Point defects in crystals that contain tantalum: maximum gap near the Fermi level and maximum atomic spin moment

Given: the maximum gap near the Fermi level and maximum atomic spin moment of 13 point defects in crystals that contain tantalum, as calculated with PBE in VASP 6.6.1. All crystal structures had first been relaxed with PBEsol.

```
crystal     crystal structure                                          defect  max. gap near the Fermi level (eV)  max. spin moment of an atom (μB)
Ta3NbO10                 Amm2                      As-doped, cell of 28 atoms                                 0.8                             0.350
Ta3Al3N8                   Pm      Al vacancy (site 3 of 3), cell of 41 atoms                                 1.0                             0.483
Ta2O5                    Cmmm  10% N, +0.8% biaxial strain in the (001) plane                                 1.1                             0.463
LiTaO3                    R3c                      Ru-doped, cell of 40 atoms                                 1.1                             1.878
TaCu3S4                 P-43m                      Ni-doped, cell of 32 atoms                                 1.6                             0.598
LiTa2AgO6                  R3      Ta vacancy (site 2 of 2), cell of 39 atoms                                 2.0                             0.301
Y2TaNbO8                   C2         far pair of N dopants, cell of 24 atoms                                 2.2                             0.495
Li2TaNbO6                  R3                      Mo-doped, cell of 40 atoms                                 2.5                             0.637
Li5TaO5                  C2/m                       W-doped, cell of 66 atoms                                 3.0                             0.708
TaAlO4                   P2/c                    Ta vacancy, cell of 23 atoms                                 3.1                             0.712
TaNbAl2O8                  Cm      Al vacancy (site 1 of 2), cell of 35 atoms                                 3.3                             0.443
Ba2TaAlO6               Fm-3m                    Ta vacancy, cell of 39 atoms                                 3.6                             0.418
NaLiTaNbO6                 R3                    Li vacancy, cell of 39 atoms                                 4.2                             0.074
```

At 4.2 eV, the maximum gap near the Fermi level of the Li vacancy in NaLiTaNbO6 is the largest. At 0.8 eV, that of As-doped Ta3NbO10 is the smallest. No clear link between maximum gap near the Fermi level and maximum atomic spin moment appears in these data.